# Minimum optical phonon frequency, maximum zone-centre phonon frequency without LO shift and effective electron mass across crystals of space group R-3m that contain nitrogen

Below are the minimum optical phonon frequency, maximum zone-centre phonon frequency without LO shift and effective electron mass of 16 crystals of space group R-3m that contain nitrogen, each calculated with PBEsol using VASP.

```
crystal    min. optical phonon at Γ (cm⁻¹)  max. phonon at Γ, no LO shift (cm⁻¹)  electron mass (mₑ)
YSc2Al2N5                            96.45                                 701.2                0.30
Si5GeN8                             219.60                                 927.4                0.33
Sr2NCl                              108.52                                 387.5                0.53
GaInN2                              127.12                                 561.6                0.28
GaIn3N4                              86.11                                 561.3                0.08
Si5PbN8                             122.62                                 874.9                0.29
Sc2AlInN4                           118.94                                 672.1                0.52
Al3NO3                              225.38                                 861.6                0.36
Ca2NCl                              129.61                                 431.2                0.57
ScAl2InN4                           115.67                                 718.9                0.47
Li4IN                               107.67                                 646.1                0.37
Zr3Ge3N8                             91.56                                 826.3                0.54
SnCN2                                11.39                                1897.2                0.44
Sr2BBrN2                             52.64                                1728.6                0.37
Sc3GaN4                             105.90                                 660.2                0.32
MgCN2                               256.99                                2145.4                0.94
```

MgCN2 has the largest effective electron mass here (0.94 mₑ), while GaIn3N4 has the smallest (0.08 mₑ). In this table, the minimum optical phonon frequency and the effective electron mass show no clear relation. The crystals that contain gallium, 3 in number, average 0.23 mₑ in effective electron mass, while the rest average 0.46 mₑ.